Results for crystals of space group Cmmm that contain gallium: density of states near the Fermi level, lattice parameter c and volume per atom

Listed below are the density of states near the Fermi level, lattice parameter c and volume per atom of 7 crystals of space group Cmmm that contain gallium, as calculated with PBE using CP2K.

```
crystal,DOS within 0.2 eV of the Fermi level (states/eV per atom),c (Å),volume per atom (Å³)
LaGa2Pd,0.620,4.3499,21.89
YGa2Pd,0.518,4.1601,20.00
LuGa2Pd,0.512,3.9398,19.30
Ga4Sb3As,0.484,3.6510,22.97
Sc2AlGa,0.615,3.1422,19.22
Hf2AlGa,0.680,3.0098,18.67
Ti2AlGa,0.824,2.8274,16.01
```

Where the volume per atom is larger, the lattice parameter c is mostly larger too. This trend is not followed by Ga4Sb3As and YGa2Pd. For Ga4Sb3As, the volume per atom is 22.97 Å³ and the lattice parameter c is 3.6510 Å, while for YGa2Pd they are 20.00 Å³ and 4.1601 Å. Thus the volume per atom of Ga4Sb3As is larger, but its lattice parameter c is smaller. Of the crystals listed, LaGa2Pd has the largest lattice parameter c (4.3499 Å) and Ti2AlGa the smallest lattice parameter c (2.8274 Å).